# Table of change in volume per atom and distance to the site's neighbours for point defects in crystals that contain carbon

Using UPET 0.3.1 with PET-OMat-S, change in volume per atom and distance to the site's neighbours were calculated for 10 point defects in crystals that contain carbon. The table gives the results.

```
crystal	crystal structure	defect	change in volume (%)	mean distance to neighbours (Å)
Hf2TlC	P6_3/mmc	12.5% S	1.99	2.450
Zr2HfCN2	P3m1	25% S	7.72	2.681
SnC	zinc blende	Ge-doped, cell of 32 atoms	4.18	2.493
TiSi5C6	P3m1	16.7% B	2.14	2.161
Si2SnC3	P3m1	B-doped, cell of 24 atoms	0.96	2.082
ZrTiC2	R-3m	25% P	11.06	2.594
TiW2CN2	P-6m2	Bi-doped, cell of 24 atoms	4.19	2.396
NbSiC2	P3m1	V-doped, cell of 36 atoms	-1.37	1.962
SiC	P6_3mc	4.17% N	-0.56	1.921
TiSi4C5	R3m	Al-doped, cell of 40 atoms	0.84	2.003
```

In general, change in volume per atom and distance to the site's neighbours go up together here, with a few departures. Compare TiSi5C6 with 16.7% B with Hf2TlC with 12.5% S. The change in volume per atom of TiSi5C6 with 16.7% B is 2.14 %, that of Hf2TlC with 12.5% S 1.99 %, and yet the distance to the site's neighbours of TiSi5C6 with 16.7% B (2.161 Å) is smaller than that of Hf2TlC with 12.5% S (2.450 Å). The 5 crystals that contain silicon have a mean distance to the site's neighbours of 2.026 Å. The others average 2.523 Å.